Each of the 18 point defects in crystals that contain magnesium below appears with its outward shift of the neighbours, defect formation energy and maximum shift of a host atom. The values come from calculations with PBEsol in VASP.

| crystal | crystal structure | defect | mean outward shift of neighbours (Å) | defect formation energy (eV) | max. shift of a host atom (Å) |
|---|---|---|---|---|---|
| Mg2SiSnN4 | I-4 | Sn-on-Si antisite, cell of 32 atoms | 0.263 | 3.79 | 0.3 |
| Mg2ZrO4 | Imma | Zr vacancy, cell of 27 atoms | 0.204 | 15.87 | 0.3 |
| MgTiS3 | Cm | Mg-on-Ti antisite (site 1 of 2), cell of 30 atoms | 0.104 | 3.01 | 0.2 |
| MgTaNbO6 | P-42_1m | Mg vacancy, cell of 35 atoms | 0.095 | 8.98 | 0.1 |
| MgZn3HgS5 | R3m | Mg-on-Zn antisite (site 2 of 3), cell of 30 atoms | 0.089 | −1.25 | 0.1 |
| Mg3TeC | Pm-3m | C vacancy, cell of 34 atoms | 0.059 | 1.43 | 0.1 |
| MgCdTe2 | P-4m2 | Cd-on-Mg antisite, cell of 32 atoms | 0.024 | 0.88 | 0.0 |
| LaMg2 | cubic Laves | La vacancy, cell of 23 atoms | 0.005 | 1.95 | 0.1 |
| MgZn4Cd3O8 | P3m1 | Mg-on-Zn antisite (site 2 of 2), cell of 32 atoms | −0.002 | −2.47 | 0.0 |
| YMg2 | P6_3/mmc | Mg-on-Y antisite, cell of 36 atoms | −0.004 | 0.26 | 0.0 |
| MgZn2S3 | P3m1 | Zn vacancy (site 2 of 2), cell of 23 atoms | −0.020 | 4.32 | 0.1 |
| MgZn4SeS4 | R3m | Zn vacancy (site 4 of 4), cell of 29 atoms | −0.022 | 4.07 | 0.1 |
| Mg2ZnCdTe4 | Cm | Mg-on-Cd antisite, cell of 32 atoms | −0.023 | −0.87 | 0.0 |
| Mg | fcc | Mg vacancy, cell of 35 atoms | −0.026 | 0.90 | 0.0 |
| MgAl3 | Cmmm | Al-on-Mg antisite, cell of 32 atoms | −0.028 | −0.05 | 0.0 |
| MgMn3Te4 | P-4m2 | Mn-on-Mg antisite, cell of 32 atoms | −0.092 | 1.74 | 0.1 |
| MgHgS2 | R3m | Hg vacancy, cell of 27 atoms | −0.158 | 2.97 | 0.2 |
| MgCdSeS | Pmm2 | Mg vacancy (site 1 of 3), cell of 23 atoms | −0.245 | 4.93 | 0.3 |

The Mg-on-Zn antisite in MgZn4Cd3O8 has the lowest defect formation energy of the set and the Zr vacancy in Mg2ZrO4 the highest, with −2.47 eV and 15.87 eV. The defect formation energy and the maximum shift of a host atom mostly rise together in this table. One exception involves the Mg vacancy in Mg and the Mg-on-Zn antisite in MgZn3HgS5. Although the Mg vacancy in Mg has the higher defect formation energy, with 0.90 eV against −1.25 eV, its maximum shift of a host atom of 0.0 Å is smaller than that of the Mg-on-Zn antisite in MgZn3HgS5, 0.1 Å. Of the crystals in the table, 3 contain oxygen. Their mean defect formation energy is 7.46 eV, against 1.87 eV for the remainder.

The defect energies refer to neutral defects, with atoms exchanged with the pure elements.